The table below lists the maximum shift of a host atom and outward shift of the neighbours of 17 silicon vacancies, as calculated with MACE-MPA-0 in MACE.

```
crystal     crystal structure                                               defect  max. shift of a host atom (Å)  mean outward shift of neighbours (Å)
TiSiC2                     Cm           Si vacancy (site 4 of 5), cell of 39 atoms                          1.588                                  0.74
Si14GeSn                P-4m2           Si vacancy (site 1 of 4), cell of 63 atoms                          1.569                                 -0.42
Tl2HgSiTe4              I-42m                         Si vacancy, cell of 31 atoms                          0.989                                  0.67
TaSiC2                   P3m1           Si vacancy (site 3 of 3), cell of 35 atoms                          0.461                                  0.41
SiGe7                    P3m1                         Si vacancy, cell of 31 atoms                          0.452                                 -0.22
SiSn                     Imm2                         Si vacancy, cell of 31 atoms                          0.407                                 -0.29
Si5C                     C2/m           Si vacancy (site 3 of 5), cell of 23 atoms                          0.387                                  0.32
Si2C                     Imm2          Si vacancy (next to 4 Si), cell of 29 atoms                          0.376                                 -0.11
LuScSi2O7                  C2                         Si vacancy, cell of 32 atoms                          0.363                                  0.12
Si5Ge                    C2/m           Si vacancy (site 1 of 3), cell of 35 atoms                          0.333                                 -0.23
Si3GeC2                  Pmm2           Si vacancy (site 3 of 4), cell of 23 atoms                          0.332                                  0.24
Si7Ge                   P-43m          Si vacancy (next to 4 Si), cell of 31 atoms                          0.283                                 -0.27
Ru4SiPb3                   R3                         Si vacancy, cell of 31 atoms                          0.266                                  0.08
Si2Ge                      Cm           Si vacancy (site 1 of 8), cell of 23 atoms                          0.250                                 -0.22
HfTiSi4                  Amm2           Si vacancy (site 2 of 4), cell of 29 atoms                          0.247                                 -0.03
W3Si4Ge2                 Fmm2  Si vacancy (next to 5 Si and 5 W), cell of 26 atoms                          0.101                                  0.01
Pt2Si3               P6_3/mmc           Si vacancy (6-fold site), cell of 39 atoms                          0.069                                  0.06
```

When the outward shift of the neighbours is compared with the maximum shift of a host atom, no consistent pattern is found for these crystals. Averaged over the 5 crystals that contain carbon, the outward shift of the neighbours comes to 0.32 Å, against -0.06 Å for the crystals that do not. The outward shift of the neighbours ranges from -0.42 Å for the Si vacancy in Si14GeSn to 0.74 Å for the Si vacancy in TiSiC2.